For 14 point defects in crystals that contain nitrogen, the distance to the site's neighbours and change in volume per atom were calculated with PET-OMAD-S in UPET. The results are given in the following table.

| crystal | crystal structure | defect | mean distance to neighbours (Å) | change in volume (%) |
|---|---|---|---|---|
| TaNbN2 | P-6 | 11.1% W | 2.005 | -0.3 |
| Hf6NbN7 | R-3m | 4.76% O | 2.334 | 0.2 |
| Hf4CN3 | C2/m | 6.25% Zr | 2.290 | 0.2 |
| ZrTiN2 | P3m1 | 5.56% C | 2.113 | 0.4 |
| WMo7N8 | P2/m | 6.25% O | 2.234 | 0.5 |
| TaMoN2 | Pmm2 | 12.5% O | 2.236 | 0.7 |
| In7P5N2 | Cm | 10% Ge | 2.574 | 0.9 |
| Si3N4 | P6_3/m | Ge-doped, cell of 28 atoms | 1.823 | 1.4 |
| Al2InN3 | P3m1 | Cd-doped, cell of 36 atoms | 2.242 | 1.9 |
| HfTi3C3N | R3m | 8.33% Pb | 2.315 | 3.2 |
| GaAlN2 | Cm | 16.7% Sn | 2.056 | 3.4 |
| GaAl3N4 | Cm | 16.7% Pb, +2.4% biaxial strain in the (001) plane | 2.189 | 4.5 |
| MoSiN2 | P3m1 | 25% Sn | 2.007 | 6.6 |
| ZrN | NiAs type | 25% P | 2.600 | 10.8 |

The change in volume per atom ranges from -0.3 % for TaNbN2 with 11.1% W to 10.8 % for ZrN with 25% P. Comparing distance to the site's neighbours with change in volume per atom across the table does not reveal a consistent trend.